Here are the mean nearest-neighbour distance, ionisation energy and minimum direct gap of 12 films that contain indium. None of these values is taken from experiment: each comes from my own PBE calculation in VASP.

<table>
<tr><th>crystal</th><th>crystal structure</th><th>film</th><th>mean nearest-neighbour distance (Å)</th><th>ionisation energy (eV)</th><th>minimum direct gap (eV)</th></tr>
<tr><td>InCuTe2(010)</td><td>C2/m</td><td>4.1 Å</td><td>2.5198</td><td>5.3</td><td>1.733</td></tr>
<tr><td>In3SbAsN(11-20)</td><td>P3m1</td><td>8.3 Å</td><td>2.4467</td><td>4.7</td><td>0.354</td></tr>
<tr><td>Al2InSb3(010)</td><td>Imm2</td><td>13.5 Å</td><td>2.7157</td><td>4.7</td><td>0.996</td></tr>
<tr><td>Al2InP3(010)</td><td>Imm2</td><td>12.0 Å</td><td>2.3917</td><td>5.5</td><td>1.727</td></tr>
<tr><td>In2AsP(11-20)</td><td>P3m1</td><td>8.6 Å</td><td>2.5761</td><td>5.2</td><td>1.201</td></tr>
<tr><td>AlIn2As2P(010)</td><td>Cm</td><td>4.2 Å</td><td>2.4401</td><td>5.4</td><td>1.840</td></tr>
<tr><td>In3Sb2P(100)</td><td>I-4m2</td><td>9.1 Å</td><td>2.7165</td><td>4.6</td><td>0.467</td></tr>
<tr><td>In2SeS(100)</td><td>Pmn2_1</td><td>8.2 Å</td><td>2.5347</td><td>5.7</td><td>1.308</td></tr>
<tr><td>In3SbAsP(010)</td><td>Imm2</td><td>4.4 Å</td><td>2.6099</td><td>4.8</td><td>0.961</td></tr>
<tr><td>GaIn3Sb4(010)</td><td>Cm</td><td>4.6 Å</td><td>2.7476</td><td>4.8</td><td>1.294</td></tr>
<tr><td>Sc4InN5(010)</td><td>Immm</td><td>9.1 Å</td><td>2.2208</td><td>3.9</td><td>0.789</td></tr>
<tr><td>GaInAsN(11-20)</td><td>P3m1</td><td>7.6 Å</td><td>2.0972</td><td>5.1</td><td>0.545</td></tr>
</table>

I find the highest ionisation energy for In2SeS(100) (5.7 eV) and the lowest for Sc4InN5(010) (3.9 eV). Crystals with a larger minimum direct gap mostly have a higher ionisation energy as well. One counterexample is Al2InSb3(010) compared with GaInAsN(11-20). Its minimum direct gap is larger (0.996 eV versus 0.545 eV), while its ionisation energy is lower (4.7 eV versus 5.1 eV). The same happens for Sc4InN5(010) and In3SbAsN(11-20). Of the two, Sc4InN5(010) has the larger minimum direct gap (0.789 eV, compared with 0.354 eV for In3SbAsN(11-20)), and still its ionisation energy, 3.9 eV, is lower than the 4.7 eV I get for In3SbAsN(11-20).